Table of band gap and lattice parameter a: crystals of space group F-43m that contain oxygen

This memo covers 10 crystals of space group F-43m that contain oxygen. Their band gap and lattice parameter a were calculated with SIESTA using WC, and the results are tabulated below.

```json
[
  {"crystal": "ZnSO4", "band gap (eV)": 4.486, "a (Å)": 7.8449},
  {"crystal": "CuSO4", "band gap (eV)": 0.000, "a (Å)": 7.8781},
  {"crystal": "TaRuGePbO6", "band gap (eV)": 0.000, "a (Å)": 7.9135},
  {"crystal": "SrHfTiPbO6", "band gap (eV)": 2.533, "a (Å)": 8.0267},
  {"crystal": "BaSrTiSnO6", "band gap (eV)": 2.856, "a (Å)": 8.0631},
  {"crystal": "SrHfNbPbO6", "band gap (eV)": 0.000, "a (Å)": 8.1575},
  {"crystal": "BaNaRePbO6", "band gap (eV)": 1.827, "a (Å)": 8.2129},
  {"crystal": "SrZrHfPbO6", "band gap (eV)": 2.947, "a (Å)": 8.2595},
  {"crystal": "CaSO4", "band gap (eV)": 5.555, "a (Å)": 8.4783},
  {"crystal": "HgSO4", "band gap (eV)": 1.845, "a (Å)": 8.4917}
]
```

No clear trend links lattice parameter a with band gap across these crystals. CaSO4 and HgSO4 have nearly the same lattice parameter a (8.4783 Å and 8.4917 Å) but clearly different band gaps (5.555 eV and 1.845 eV).

Measured band gaps are usually larger than those obtained with WC.